For 16 crystals with the Heusler structure, the elastic constant C12, lattice parameter a, elastic constant C44 and Young's modulus were calculated with LDA using GPAW, and the results are collected below.

```
crystal  C12 (GPa)  a (Å)  C44 (GPa)  Young's modulus (GPa)
Al2NiCu      146.9   5.75      122.2                    185
TiGaNi2      188.7   5.76      106.2                    164
TiAlNi2      168.8   5.77      108.4                    197
TiZnCu2      150.0   5.83      114.6                    167
TiGaCu2      155.2   5.88      106.7                    146
TaGaCu2      184.8   5.97       58.8                     86
ScGaCu2      116.5   6.03       74.0                    130
TiTaCu2      182.7   6.06       65.4                     88
Li2AgAu       68.7   6.08       45.6                     47
TiInCu2      135.6   6.09       97.7                    149
Li2AlAg       52.5   6.10       59.2                     63
NaLi2P        26.7   6.12       38.4                     80
ScInCu2      104.4   6.23       85.2                    144
TiTaMo2      172.9   6.27       38.3                    143
NaLi2As       24.7   6.29       36.4                     72
TiTaNb2      150.1   6.45       19.7                     75
```

Of all entries, TiTaNb2 has the largest lattice parameter a, at 6.45 Å, and Al2NiCu the smallest lattice parameter a, at 5.75 Å. In most cases, the higher the elastic constant C44, the smaller the lattice parameter a. TiInCu2 runs against this trend: its elastic constant C44 is higher than that of TaGaCu2 (97.7 GPa against 58.8 GPa), yet its lattice parameter a is larger (6.09 Å against 5.97 Å). A mean lattice parameter a of 5.76 Å holds for the 3 crystals that contain nickel, compared with 6.11 Å for the remaining ones.